Calculated shear modulus, elastic constant C12 and elastic constant C11 of crystals of space group P3m1

The 10 crystals of space group P3m1 in the following table are characterised by their shear modulus, elastic constant C12 and elastic constant C11, each value being the result of a calculation with PBE in VASP.

```
crystal,shear modulus (GPa),C12 (GPa),C11 (GPa)
ZrWN,116.8,103,398
In2CO,32.5,97,150
InBSbP,45.1,37,134
LiYSO,26.7,86,126
Al4SbAs2P,36.4,42,117
Mg3Se2S,17.3,36,77
CdHg2Te2Se,13.0,29,59
Be2HgTe2S,12.6,47,55
ZnCd2HgTe4,14.1,28,55
CuAgBr2,6.8,26,39
```

A tendency can be seen between the two properties, in that a higher shear modulus usually comes with a higher elastic constant C11. Compare InBSbP and In2CO. Although the shear modulus of InBSbP is higher (45.1 GPa against 32.5 GPa), its elastic constant C11 (134 GPa) is lower than the 150 GPa of In2CO. Of the crystals listed, ZrWN has the highest shear modulus, 116.8 GPa, and CuAgBr2 the lowest, at 6.8 GPa.